## Minimum direct gaps across a set of crystals of two elements

Calculations with r2SCANh in the unnamed code provide the minimum direct gaps of the 6 crystals of two elements gathered in the table below. Before these calculations were made, the structures had been relaxed with a different method, r2SCAN. The mean atomic mass in the table is not a result of the calculations but follows directly from the chemical formula.

```json
[
  {"crystal": "GaAs", "structure": "zinc blende", "minimum direct gap (eV)": 1.5, "mean atomic mass (u)": 72},
  {"crystal": "Pb3O4", "structure": "Pbam", "minimum direct gap (eV)": 2.5, "mean atomic mass (u)": 98},
  {"crystal": "TiO2", "structure": "rutile", "minimum direct gap (eV)": 3.1, "mean atomic mass (u)": 27},
  {"crystal": "Li2O", "structure": "antifluorite", "minimum direct gap (eV)": 7.1, "mean atomic mass (u)": 10},
  {"crystal": "SiC", "structure": "R3m", "minimum direct gap (eV)": 4.1, "mean atomic mass (u)": 20},
  {"crystal": "GaAs", "structure": "Pa-3", "minimum direct gap (eV)": 0.2, "mean atomic mass (u)": 72}
]
```

Comparing the mean atomic mass with the minimum direct gap, one finds that a higher mean atomic mass goes with a smaller minimum direct gap in most of the table. Compare Pb3O4 and GaAs (Pa-3). Although the mean atomic mass of Pb3O4 is higher (98 u against 72 u), its minimum direct gap (2.5 eV) is larger than the 0.2 eV of GaAs (Pa-3). The 3 crystals that contain oxygen have a mean minimum direct gap of 4.2 eV, whereas the others average 1.9 eV. The largest minimum direct gap in the table belongs to Li2O and the smallest to GaAs (Pa-3), the two values being 7.1 eV and 0.2 eV.